Calculations with SevenNet-l3i5 in SevenNet give the longitudinal speed of sound, shear modulus and maximum zone-centre phonon frequency without LO shift for each of the 8 crystals of space group Cmmm in the table.

```
crystal     longitudinal speed of sound (km/s)  shear modulus (GPa)  max. phonon at Γ, no LO shift (cm⁻¹)
Ta3Nb                                    3.840                   17                                173.89
Na6BrCl5                                 4.208                   13                                177.12
NbMo3                                    5.520                   38                                221.98
AlCu2B2                                  6.115                   28                                934.45
NaLiTa2O6                                6.324                  100                                870.85
Ba3Zr2SnO9                               6.505                   89                                729.81
Mg3ZnF8                                  6.590                   46                                491.81
RuGeO4                                   7.305                   85                                699.24
```

With 7.305 km/s, the longitudinal speed of sound of RuGeO4 is the highest in the table. The longitudinal speed of sound of Ta3Nb, 3.840 km/s, is the lowest. As a tendency, a higher shear modulus goes with a higher longitudinal speed of sound. A few crystals may depart from it. Not every pair follows the tendency. NaLiTa2O6 has the higher shear modulus (100 GPa, compared with 46 GPa for Mg3ZnF8), yet its longitudinal speed of sound is lower (6.324 km/s, compared with 6.590 km/s). Among the crystals, 3 contain oxygen. Their mean longitudinal speed of sound is 6.711 km/s, while the other crystals have a mean of 5.255 km/s.